The table lists minimum direct gap and effective hole mass for 7 crystals that contain bromine, calculated with PBE+D3 in GPAW. All crystals were first relaxed with PBE+D3(BJ), and the calculations were then performed on the relaxed structures.

| crystal | minimum direct gap (eV) | hole mass (mₑ) |
|---|---|---|
| In2SbBr (Cm) | 0.40 | 0.508 |
| Ga2SbBr (Cm) | 0.63 | 0.720 |
| BiSBr (Pnma) | 1.97 | 0.729 |
| Al2SbBr (Cm) | 0.53 | 0.748 |
| LiAsBr4 (C2/m) | 2.19 | 0.947 |
| BrF3 (Cmc2_1) | 2.30 | 2.090 |
| BeBr2 (Ibam) | 5.52 | 2.546 |

The effective hole mass ranges from 0.508 mₑ for In2SbBr to 2.546 mₑ for BeBr2. On the whole, minimum direct gap and effective hole mass rise together in this table: where the minimum direct gap is larger, the effective hole mass is mostly larger too.

The comparison of Ga2SbBr with Al2SbBr runs against the tendency: the minimum direct gap of Ga2SbBr is larger (0.63 eV against 0.53 eV), whereas its effective hole mass is smaller (0.720 mₑ against 0.748 mₑ). Of the crystals in the table, 3 contain antimony. Their mean effective hole mass is 0.659 mₑ, against 1.578 mₑ for the others.